# Calculated band gap and formation energy of crystals that contain magnesium

The following values of band gap and formation energy were calculated for 10 crystals that contain magnesium with r2SCAN, using GPAW. The mean atomic mass is derived from the formula of each crystal and is not a calculated quantity.

| crystal | structure | mean atomic mass (u) | band gap (eV) | formation energy (eV/atom) |
|---|---|---|---|---|
| Mg3ZnS4 | P3m1 | 33.3 | 3.31 | -1.4933 |
| Mg2GaAgSe2S2 | Pmn2_1 | 56.0 | 2.40 | -1.0800 |
| MgZn3Se2S2 | Cmm2 | 55.3 | 2.40 | -1.0692 |
| MgZnCd2S4 | Cm | 55.3 | 2.14 | -1.0588 |
| MgCdSe2 | P-6m2 | 73.7 | 0.77 | -1.0258 |
| Mg4Cd4Te5Se3 | Pm | 88.9 | 1.65 | -0.9065 |
| MgSnAs2 | I-42d | 73.2 | 1.00 | -0.4230 |
| MgCu7Se2S6 | P3m1 | 51.2 | 0.00 | -0.4011 |
| Mg3Ir | P6_3/mmc | 66.3 | 0.00 | -0.3335 |
| Mg2Ni | antifluorite | 35.8 | 0.00 | 0.1320 |

In most cases, a higher formation energy goes with a smaller band gap. The tendency does not hold for Mg4Cd4Te5Se3 and MgCdSe2. Although Mg4Cd4Te5Se3 has the higher formation energy, -0.9065 eV/atom compared with -1.0258 eV/atom, its band gap of 1.65 eV is larger than the 0.77 eV of MgCdSe2. The 3 crystals that contain zinc have a mean band gap of 2.62 eV, the others one of 0.83 eV.